Crystals of three elements: calculated mean nearest-neighbour distance, isotopically pure lattice thermal conductivity at 300 K, Grüneisen parameter and basal-plane thermal expansion coefficient at 300 K

In the following table you will find 13 crystals of three elements together with their mean nearest-neighbour distance, isotopically pure lattice thermal conductivity at 300 K, Grüneisen parameter and basal-plane thermal expansion coefficient at 300 K. All of these numbers were calculated with PET-OMAD-S in UPET.

```
crystal            mean nearest-neighbour distance (Å)  lattice thermal conductivity at 300 K, single isotopes (W/(m K))  Grüneisen parameter at 300 K  basal-plane thermal expansion coefficient at 300 K (×10⁻⁶/K)
ZnCdO2 (P3m1)                                    2.043                                                                 4                          0.34                                                           3.1
InAlN2 (P3m1)                                    1.980                                                                79                          0.65                                                           3.8
Al2GaAs3 (P3m1)                                  2.456                                                                35                          0.53                                                           3.9
AlBN2 (P-4m2)                                    1.693                                                               112                          0.96                                                           5.5
BPO4 (I-4)                                       1.478                                                                46                          0.26                                                           5.6
B3PN2 (I-4m2)                                    1.662                                                               224                          0.95                                                           6.1
Ga3AsP2 (P3m1)                                   2.367                                                                34                          0.62                                                           6.3
Sc2InN3 (P-3m1)                                  2.247                                                                11                          1.85                                                           7.0
AlIn2As3 (P3m1)                                  2.543                                                                14                          0.68                                                           7.3
GaAgO2 (P6_3/mmc)                                2.018                                                                20                          1.32                                                          11.2
YAlN2 (P3m1)                                     1.999                                                                17                          1.14                                                          11.8
BaLiAs (P-6m2)                                   2.874                                                                 3                          1.53                                                          18.1
K4HgP2 (R-3m)                                    2.888                                                                 1                          1.38                                                          42.0
```

I find the largest basal-plane thermal expansion coefficient at 300 K for K4HgP2, 42.0 ×10⁻⁶/K, and the smallest for ZnCdO2, 3.1 ×10⁻⁶/K. Crystals with a larger Grüneisen parameter mostly have a larger basal-plane thermal expansion coefficient at 300 K as well. Compare InAlN2 with BPO4. Although InAlN2 has the larger Grüneisen parameter, 0.65 against 0.26, its basal-plane thermal expansion coefficient at 300 K of 3.8 ×10⁻⁶/K is smaller than that of BPO4, 5.6 ×10⁻⁶/K.